Comparing elastic constant C33 and formation energy across crystals that contain titanium

The following table covers 12 crystals that contain titanium. It shows their calculated elastic constant C33 and formation energy, obtained with PET-OMAD-S in UPET 0.3.1.

```
crystal            C33 (GPa)  formation energy (eV/atom)
Hf2TiN3 (I4/mmm)      500.43                      −1.933
ZrHfTiN3 (P-6m2)      496.57                      −1.868
Ti3V2N5 (R-3m)        410.99                      −1.649
Ti2N (R-3m)           362.78                      −1.457
HfTiNbC3 (I4mm)       561.71                      −0.866
Ti2Ta2VC5 (R-3m)      459.05                      −0.783
Ti4HgPbC2 (P-6m2)     216.94                      −0.679
TiRuCN (R3m)          358.27                      −0.531
Ti2GaCu (P4/mmm)      162.90                      −0.293
TiCuRuW (P4mm)        268.73                      −0.084
TiTaW2 (P4/mmm)       263.45                       0.001
TiCdSb2 (R3m)          67.48                       0.094
```

For the formation energy, the two ends of the range are TiCdSb2 and Hf2TiN3. TiCdSb2 sits at the top with 0.094 eV/atom, and Hf2TiN3 sits at the bottom with −1.933 eV/atom. Most crystals with a higher elastic constant C33 have a lower formation energy. This is a tendency, not a strict rule. Not every pair fits. Compare HfTiNbC3 (elastic constant C33 561.71 GPa, formation energy −0.866 eV/atom) with ZrHfTiN3 (elastic constant C33 496.57 GPa, formation energy −1.868 eV/atom). The elastic constant C33 is higher for HfTiNbC3, and yet the formation energy is higher. Of the crystals in the table, 5 contain nitrogen. These have a mean formation energy of −1.488 eV/atom. The other crystals have a mean of −0.373 eV/atom. Although Ti2N and TiRuCN agree closely in elastic constant C33 (362.78 GPa against 358.27 GPa), they differ clearly in formation energy. The values are −1.457 eV/atom and −0.531 eV/atom.